**Density of states near the Fermi level and distance to the site's neighbours of point defects in crystals that contain phosphorus**

Here we consider 9 point defects in crystals that contain phosphorus and report their density of states near the Fermi level and distance to the site's neighbours, which were calculated at the PBEsol level with VASP.

| crystal | crystal structure | defect | DOS within 0.4 eV of the Fermi level (states/eV per atom) | mean distance to neighbours (Å) |
|---|---|---|---|---|
| Al2In2PN3 | Pmm2 | Mg-doped, cell of 32 atoms | 0.099 | 2.097 |
| AlGaSbP | R3m | 14.3% Ge | 0.121 | 2.420 |
| AlIn3PN3 | P3m1 | Sn-doped, cell of 32 atoms | 0.142 | 2.107 |
| LaRu4P12 | Im-3 | Co-doped, cell of 34 atoms | 0.174 | 2.269 |
| SnP | rock salt | Ni-doped, cell of 32 atoms | 0.340 | 2.612 |
| Ta2WMoP4 | Cm | 8.33% As | 0.405 | 2.538 |
| TaWMo2P4 | Amm2 | 12.5% S | 0.459 | 2.452 |
| TiMoP | Pmn2_1 | 12.5% W | 0.577 | 2.646 |
| LaIrP | I4_1md | As-doped, cell of 30 atoms | 0.605 | 2.509 |

On the whole, the density of states near the Fermi level is higher where the distance to the site's neighbours is larger, although the trend is not strict. An example of an exception is provided by Ni-doped SnP and TaWMo2P4 with 12.5% S. The distance to the site's neighbours is larger for Ni-doped SnP (2.612 Å) than for TaWMo2P4 with 12.5% S (2.452 Å), but the density of states near the Fermi level is lower for Ni-doped SnP, at 0.340 states/eV per atom against 0.459 states/eV per atom.

The largest distance to the site's neighbours in the table belongs to TiMoP with 12.5% W (2.646 Å), and the smallest to Mg-doped Al2In2PN3 (2.097 Å). The mean distance to the site's neighbours is 2.208 Å among the 3 crystals that contain aluminium and 2.504 Å among the remaining ones.